For this report I calculated the mean nearest-neighbour distance and elastic constant C12 of 11 crystals that contain tin, using CHGNet 0.3.0 in the chgnet package, and the results are gathered in the table below. Unlike the other columns, the mean atomic mass comes straight from the formula rather than from the calculations.

```
crystal            structure  mean nearest-neighbour distance (Å)  C12 (GPa)  mean atomic mass (u)
SrSnO3      cubic perovskite                                2.228       97.9                    51
GaSn2               fluorite                                2.992       37.8                   102
Ti2MnSnO6                 R3                                1.984      108.1                    37
ZnSnPF                P4/mmm                                2.365       77.2                    59
ZnSnP2                 I-42d                                2.432       54.2                    62
Sr3HfSn2O9            P4/mmm                                2.227       88.8                    55
SnSe               rock salt                                3.031       42.9                    99
NiSnPF                P4/mmm                                2.231       52.5                    57
MgCd3Sn4O8              P3m1                                2.097       48.0                    60
SnSO                   P2_13                                2.326       82.6                    56
KLaSn2O6              P4/mmm                                2.212       83.8                    51
```

There is a general tendency for the elastic constant C12 to be lower where the mean atomic mass is higher. One exception concerns ZnSnPF and NiSnPF. The mean atomic mass is higher for ZnSnPF (59 u) than for NiSnPF (57 u), while the elastic constant C12 of ZnSnPF, at 77.2 GPa, is higher than that of NiSnPF, at 52.5 GPa. Of the crystals in the table, Ti2MnSnO6 has the highest elastic constant C12 (108.1 GPa) and GaSn2 has the lowest elastic constant C12 (37.8 GPa).